For this report I calculated the formation energy, Poisson's ratio and effective hole mass of 13 crystals of space group I-4, using LDA in CP2K 2026.2, and the results are gathered in the table below.

```
crystal      formation energy (eV/atom)  Poisson's ratio  hole mass (mₑ)
ZnAlGaSiAs4                      −0.290           0.2515             0.2
Zn2GaPN4                         −0.781           0.2755             1.0
Ga4SbAsP2                        −0.308           0.2412             0.1
AlGa4As5                         −0.363           0.2453             0.1
Zn2GePbP4                        −0.123           0.2552             0.1
AlGaCdTe4                        −0.397           0.2659             0.2
AlGaAg2Se4                       −0.499           0.3622             0.2
ZnCuAgGeS4                       −0.525           0.3427             0.2
Si4Ge5Sn                          0.035           0.2100             0.1
Ga4Sb2AsP                        −0.243           0.2430             0.1
Zn2SiGeP4                        −0.282           0.2447             0.3
ZnAlGaSe4                        −0.731           0.2492             0.3
AlGaAg2S4                        −0.747           0.3703             0.5
```

Broadly speaking, the formation energy falls as the Poisson's ratio rises, though there are some exceptions. One exception concerns Zn2GePbP4 and Ga4SbAsP2. The Poisson's ratio is higher for Zn2GePbP4 (0.2552) than for Ga4SbAsP2 (0.2412), while the formation energy of Zn2GePbP4, at −0.123 eV/atom, is higher than that of Ga4SbAsP2, at −0.308 eV/atom. The mean Poisson's ratio is 0.3584 for the 3 crystals that contain silver and 0.2482 for all the others.